**Computed Fermi velocity and formation energy for crystals of space group Pmm2**

The table below gives the Fermi velocity and formation energy of 9 crystals of space group Pmm2, all calculated with r2SCAN in GPAW 26.7.0.

| crystal | mean Fermi velocity (×10⁵ m/s) | formation energy (eV/atom) |
|---|---|---|
| LuYZrTa | 2.601 | 0.230 |
| VWC2 | 2.985 | −0.166 |
| NbWC2 | 3.758 | −0.224 |
| TaWC2 | 3.770 | −0.242 |
| MgNiPI | 3.196 | −0.313 |
| ZrMoSi2 | 5.473 | −0.328 |
| TiMoSi2 | 5.602 | −0.365 |
| NiPdSi2 | 6.410 | −0.369 |
| NiIrSi2 | 5.569 | −0.485 |

The table suggests that the formation energy tends to be lower in crystals whose Fermi velocity is higher, at least as a rule. The trend breaks down for NbWC2 and MgNiPI. Although NbWC2 has the higher Fermi velocity of the two (3.758 ×10⁵ m/s and 3.196 ×10⁵ m/s), its formation energy is higher than that of MgNiPI (−0.224 eV/atom and −0.313 eV/atom).